**The bulk modulus, mean nearest-neighbour distance, elastic constant C44 and shear modulus of crystals of space group Pm-3m**

We calculated the bulk modulus, mean nearest-neighbour distance, elastic constant C44 and shear modulus of 12 crystals of space group Pm-3m with PET-OMat-S in UPET. The table reports the results.

```json
[
  {"crystal": "HfTa3C4", "bulk modulus (GPa)": 290.03, "mean nearest-neighbour distance (Å)": 2.2573, "C44 (GPa)": 150.8, "shear modulus (GPa)": 184.9},
  {"crystal": "AlFe3H", "bulk modulus (GPa)": 152.04, "mean nearest-neighbour distance (Å)": 1.9924, "C44 (GPa)": 100.2, "shear modulus (GPa)": 76.2},
  {"crystal": "NbO", "bulk modulus (GPa)": 241.37, "mean nearest-neighbour distance (Å)": 2.1310, "C44 (GPa)": 98.9, "shear modulus (GPa)": 125.3},
  {"crystal": "ZnCo3N", "bulk modulus (GPa)": 188.66, "mean nearest-neighbour distance (Å)": 2.0271, "C44 (GPa)": 82.2, "shear modulus (GPa)": 95.7},
  {"crystal": "AlFe3B", "bulk modulus (GPa)": 167.90, "mean nearest-neighbour distance (Å)": 2.0598, "C44 (GPa)": 68.0, "shear modulus (GPa)": 97.6},
  {"crystal": "Mn3GaC", "bulk modulus (GPa)": 155.42, "mean nearest-neighbour distance (Å)": 2.0588, "C44 (GPa)": 62.5, "shear modulus (GPa)": 82.2},
  {"crystal": "Ba3SrO4", "bulk modulus (GPa)": 69.45, "mean nearest-neighbour distance (Å)": 2.7652, "C44 (GPa)": 36.3, "shear modulus (GPa)": 38.2},
  {"crystal": "Mg3PCl3", "bulk modulus (GPa)": 54.23, "mean nearest-neighbour distance (Å)": 2.6203, "C44 (GPa)": 34.8, "shear modulus (GPa)": 35.9},
  {"crystal": "Fe8Co3Ni", "bulk modulus (GPa)": 131.99, "mean nearest-neighbour distance (Å)": 2.3619, "C44 (GPa)": 15.8, "shear modulus (GPa)": 18.3},
  {"crystal": "La3MnBr3", "bulk modulus (GPa)": 40.66, "mean nearest-neighbour distance (Å)": 3.0337, "C44 (GPa)": 13.7, "shear modulus (GPa)": 20.2},
  {"crystal": "GaIn3Br3", "bulk modulus (GPa)": 30.20, "mean nearest-neighbour distance (Å)": 2.9974, "C44 (GPa)": 11.9, "shear modulus (GPa)": 17.8},
  {"crystal": "GaCd3N", "bulk modulus (GPa)": 64.07, "mean nearest-neighbour distance (Å)": 2.5213, "C44 (GPa)": 9.7, "shear modulus (GPa)": 9.5}
]
```

On the whole, the crystals with the higher shear modulus are also those with the higher elastic constant C44. Compare AlFe3B with AlFe3H. The shear modulus is 97.6 GPa for AlFe3B and 76.2 GPa for AlFe3H. The elastic constant C44, however, is 68.0 GPa for AlFe3B and 100.2 GPa for AlFe3H, so it is lower for AlFe3B.